**Elastic constant C11, lattice thermal conductivity at 300 K and bulk modulus of crystals that contain indium**

Listed are 9 crystals that contain indium with their elastic constant C11, lattice thermal conductivity at 300 K and bulk modulus, as calculated with PBEsol in the unnamed plane-wave code.

| crystal | C11 (GPa) | lattice thermal conductivity at 300 K (W/(m K)) | bulk modulus (GPa) |
|---|---|---|---|
| In2SbAs (P3m1) | 80.7 | 9 | 47.92 |
| Ga3InSb2As2 (P3m1) | 98.9 | 15 | 55.64 |
| In6SbP5 (P3m1) | 99.2 | 11 | 60.64 |
| GaInO3 (R32) | 324.3 | 9 | 189.75 |
| AlGa2In2As5 (R3m) | 111.7 | 15 | 62.61 |
| AlIn4Sb5 (R3m) | 77.2 | 10 | 44.39 |
| InCuTe2 (I-42d) | 68.5 | 9 | 50.95 |
| AlGaIn2Sb4 (P-4m2) | 81.2 | 11 | 46.05 |
| Al2GaInSb4 (P3m1) | 86.1 | 12 | 49.57 |

Where the bulk modulus is higher, the elastic constant C11 is mostly higher as well. An exception: the bulk modulus of InCuTe2 is higher than that of AlGaIn2Sb4 (50.95 GPa against 46.05 GPa), whereas its elastic constant C11 is lower (68.5 GPa against 81.2 GPa). Of the crystals listed, 6 contain antimony. Their mean elastic constant C11 is 87.2 GPa, compared with 168.2 GPa for the others.